# Results for films with (110) faces that contain silver: density of states near the Fermi level and mean nearest-neighbour distance

The table below lists the density of states near the Fermi level and mean nearest-neighbour distance of 12 films with (110) faces that contain silver. All values were calculated with PBE in the unnamed plane-wave code.

| crystal | crystal structure | film | DOS within 0.2 eV of the Fermi level (states/eV per atom) | mean nearest-neighbour distance (Å) |
|---|---|---|---|---|
| Ag5Se3S2(110) | – | 10 Å, S at the surface | 0.97 | 2.4552 |
| AgSe(110) | zinc blende | 19.0 Å | 0.93 | 2.5472 |
| Ag5Te2Se3(110) | – | 10 Å, Te at the surface | 0.87 | 2.5952 |
| Ag5Se3Br2(110) | – | 10 Å, Br at the surface | 0.77 | 2.5608 |
| Co2CuAg(110) | P4mm | 7.6 Å | 0.71 | 2.4491 |
| ScAg2(110) | I4/mmm | 12.6 Å | 0.67 | 2.9012 |
| Ni2Cu2Ag2AuSn(110) | – | 9 Å, Au at the surface | 0.48 | 2.5998 |
| ZnAgPt2(110) | P4/mmm | 8.1 Å | 0.47 | 2.6638 |
| NiCuAgSn(110) | – | 9 Å, Sn at the surface | 0.46 | 2.6311 |
| Ni2Cu2Ag2SnSb(110) | – | 9 Å, Sb at the surface | 0.43 | 2.6071 |
| Mg2ZnAg(110) | Heusler | 9.4 Å | 0.37 | 2.8680 |
| Al3Ag(110) | P2/c | 14.3 Å | 0.33 | 2.7744 |

The density of states near the Fermi level and the mean nearest-neighbour distance mostly move in opposite directions. A crystal with a higher density of states near the Fermi level usually has a smaller mean nearest-neighbour distance. One exception: ScAg2(110) has a higher density of states near the Fermi level than Ni2Cu2Ag2SnSb(110) (0.67 states/eV per atom against 0.43 states/eV per atom), while the mean nearest-neighbour distance of ScAg2(110) is larger (2.9012 Å against 2.6071 Å).